## Work function, surface energy and density of states near the Fermi level across films with (100) faces

Below are calculated values of the work function, surface energy and density of states near the Fermi level for 10 films with (100) faces. The method throughout was PBEsol, run in the unnamed code.

<table>
<tr><th>crystal</th><th>crystal structure</th><th>film</th><th>work function (eV)</th><th>surface energy (J/m²)</th><th>DOS within 0.2 eV of the Fermi level (states/eV per atom)</th></tr>
<tr><td>In5Bi2P3(100)</td><td>I-4m2</td><td>6.6 Å</td><td>4.5</td><td>0.5</td><td>0.17</td></tr>
<tr><td>AlCu(100)</td><td>C2/m</td><td>18.7 Å</td><td>4.0</td><td>1.6</td><td>0.25</td></tr>
<tr><td>SrCu2Sb2(100)</td><td>P4/nmm</td><td>11.3 Å</td><td>3.9</td><td>0.7</td><td>0.30</td></tr>
<tr><td>Ni4BiAs3(100)</td><td>Imm2</td><td>5.5 Å</td><td>4.6</td><td>1.1</td><td>0.48</td></tr>
<tr><td>CoPtSi2(100)</td><td>Pmn2_1</td><td>5.1 Å</td><td>4.9</td><td>2.1</td><td>0.51</td></tr>
<tr><td>NiPdGe(100)</td><td>Pmn2_1</td><td>7.8 Å</td><td>4.9</td><td>1.5</td><td>0.62</td></tr>
<tr><td>CrAl(100)</td><td>P4/nmm</td><td>11.9 Å</td><td>4.3</td><td>2.7</td><td>0.69</td></tr>
<tr><td>SrRu2As2(100)</td><td>I4/mmm</td><td>8.3 Å</td><td>4.1</td><td>1.6</td><td>0.83</td></tr>
<tr><td>RuWN(100)</td><td>P4/nmm</td><td>5.6 Å</td><td>5.0</td><td>2.6</td><td>0.91</td></tr>
<tr><td>TaWMo(100)</td><td>I4mm</td><td>7.9 Å</td><td>4.1</td><td>3.9</td><td>1.09</td></tr>
</table>

Of the crystals listed, TaWMo(100) has the highest surface energy, at 3.9 J/m², whilst In5Bi2P3(100) has the lowest, at 0.5 J/m². Surface energy and density of states near the Fermi level broadly go together here: a higher surface energy usually comes with a higher density of states near the Fermi level. Compare AlCu(100) and Ni4BiAs3(100). Although AlCu(100) has the higher surface energy (1.6 J/m², with 1.1 J/m² for Ni4BiAs3(100)), its density of states near the Fermi level is lower, at 0.25 states/eV per atom against 0.48 states/eV per atom.